This table lists the mean nearest-neighbour distance and degree of spin polarisation near the Fermi level of 14 crystals of four elements, calculated with PBE in VASP.

```
crystal      structure  mean nearest-neighbour distance (Å)  degree of spin polarisation (%)
MnTl2CoCl6       P-3m1                               2.6455                               54
LaTaVO6           P312                               2.0125                              100
MnFe2Co2Ni      P4/mmm                               2.4586                               59
YScTi2O6          P3m1                               2.1519                               93
Sr2ZrRuO6         Pmm2                               2.1759                               62
Sr2MnRePb4       I-4m2                               3.0420                               20
CoCuGe2O6           R3                               1.9225                              100
InCoAu2Sn         P3m1                               2.7532                               55
Cd3CoAgPd3        P4mm                               2.7795                               54
Mn3Zn2Cr3C2      P-4m2                               2.0956                               20
MnGaPtRu         F-43m                               2.6433                               91
KFeSeS              Cc                               2.5103                               47
ScAl2RuO6           R3                               1.9179                              100
FeRuBi2O6           Cm                               2.0346                               72
```

A larger mean nearest-neighbour distance goes, for most of the crystals, with a lower degree of spin polarisation near the Fermi level. The tendency does not hold for MnGaPtRu and Mn3Zn2Cr3C2. Although the mean nearest-neighbour distance of MnGaPtRu is larger (2.6433 Å compared with 2.0956 Å), its degree of spin polarisation near the Fermi level, 91 %, is higher than that of Mn3Zn2Cr3C2, 20 %. MnTl2CoCl6 and MnGaPtRu differ little in the mean nearest-neighbour distance, at 2.6455 Å and 2.6433 Å, but their degree of spin polarisation near the Fermi level, 54 % and 91 %, is distinctly different.